Calculations were carried out with SIESTA at the revPBE level for 11 crystals of space group R3m. The effective hole mass and minimum direct gap obtained are listed below. All structures had been relaxed previously, using PBEsol. Unlike the other quantities, the mean atomic mass follows from the composition alone and was not obtained from the calculations.

| crystal | hole mass (mₑ) | mean atomic mass (u) | minimum direct gap (eV) |
|---|---|---|---|
| Zn3AlInO6 | 0.8 | 39.45 | 0.6 |
| B2CS | 0.4 | 16.42 | 3.0 |
| Sc2AlIn2N5 | 0.6 | 41.66 | 1.6 |
| AlInP2 | 0.3 | 50.94 | 1.8 |
| Sc2In2BN5 | 0.7 | 40.04 | 1.5 |
| Sc2GaIn2N5 | 0.5 | 45.93 | 1.5 |
| GaInP2 | 0.2 | 61.62 | 0.9 |
| Mg4CdS5 | 0.6 | 36.99 | 2.6 |
| Si6GeC7 | 0.6 | 23.23 | 2.9 |
| Mg3AlInO6 | 3.9 | 28.25 | 1.9 |
| SrCaPt3O8 | 2.5 | 64.69 | 0.9 |

The extremes of the minimum direct gap are given by B2CS with 3.0 eV at the upper end and by Zn3AlInO6 with 0.6 eV at the lower end. A larger minimum direct gap is, in most cases, accompanied by a lower mean atomic mass. Not every pair fits. For AlInP2 the minimum direct gap is 1.8 eV and the mean atomic mass is 50.94 u. For Zn3AlInO6 they are 0.6 eV and 39.45 u. The mean atomic mass of AlInP2 is higher, although its minimum direct gap is larger.